### Crystals of space group I-42m that contain oxygen: computed mean nearest-neighbour distance and lattice parameter c

Below are the mean nearest-neighbour distance and lattice parameter c of 10 crystals of space group I-42m that contain oxygen. These were computed, not measured. We used LDA as run in the unnamed plane-wave code.

| crystal | mean nearest-neighbour distance (Å) | c (Å) |
|---|---|---|
| LuScAl2O6 | 1.908 | 7.2047 |
| SrTiAl2O6 | 1.938 | 7.2784 |
| LuYAl2O6 | 1.935 | 7.3288 |
| SrZrAl2O6 | 1.958 | 7.4349 |
| LaLuAl2O6 | 1.969 | 7.4561 |
| CaEuTi2O6 | 2.029 | 7.7415 |
| Cs3TaO8 | 1.863 | 7.9265 |
| SrCaSn2O6 | 2.121 | 8.1185 |
| SrCaHf2O6 | 2.136 | 8.1652 |
| SrCaPb2O6 | 2.203 | 8.4692 |

A larger lattice parameter c generally went with a larger mean nearest-neighbour distance. This was a tendency, not a strict rule. An exception appeared with Cs3TaO8. Its lattice parameter c of 7.9265 Å exceeded the 7.2784 Å of SrTiAl2O6. Its mean nearest-neighbour distance of 1.863 Å was nonetheless smaller than that of SrTiAl2O6, which was 1.938 Å. The lattice parameter c was largest for SrCaPb2O6 (8.4692 Å) and smallest for LuScAl2O6 (7.2047 Å).